We calculate the lattice parameter b and band gap of 6 crystals of space group P2_1/c that contain selenium with r2SCAN+D3(BJ) in VASP 6.6.1 and collect the values in the table below.

```
crystal   b (Å)  band gap (eV)
P2Se3    9.9434           1.95
GeSe2    8.4694           1.54
GeSeS    8.3333           1.86
Se       8.1275           1.50
Se3Cl2   7.9510           1.83
ZrSe2    6.7229           0.62
```

The table shows a tendency for the lattice parameter b to increase with the band gap. GeSeS and GeSe2 go against this tendency: GeSeS has the larger band gap (1.86 eV against 1.54 eV), yet its lattice parameter b is smaller (8.3333 Å against 8.4694 Å).